Listed in this table are 6 films with (11-20) faces, together with their mean nearest-neighbour distance, density of states near the Fermi level, surface energy and work function. All values were calculated with PBE using CP2K.

```
crystal        crystal structure   film  mean nearest-neighbour distance (Å)  DOS within 0.2 eV of the Fermi level (states/eV per atom)  surface energy (J/m²)  work function (eV)
Ti2InC(11-20)           P6_3/mmc  6.2 Å                                2.270                                                        0.9                   2.14                3.43
TiMoN2(11-20)              P-3m1  9.9 Å                                2.089                                                        0.5                   2.39                3.54
SrAlGe(11-20)              P-6m2  6.5 Å                                2.775                                                        0.3                   0.78                3.63
TaNbC2(11-20)              P-6m2  9.1 Å                                2.160                                                        0.6                   2.48                3.97
MoC(11-20)               WC type  5.8 Å                                2.099                                                        0.6                   3.30                4.29
RhRu(11-20)                 R-3m  5.3 Å                                2.571                                                        1.6                   2.66                4.57
```

As a rule, the work function and the surface energy rise together in this table, although individual crystals may depart from this. An exception is found in SrAlGe(11-20) and Ti2InC(11-20). The work function of SrAlGe(11-20) is larger (3.63 eV against 3.43 eV), but its surface energy, at 0.78 J/m², is lower than that of Ti2InC(11-20), at 2.14 J/m². The highest surface energy in the table belongs to MoC(11-20) (3.30 J/m²). The lowest is that of SrAlGe(11-20) (0.78 J/m²).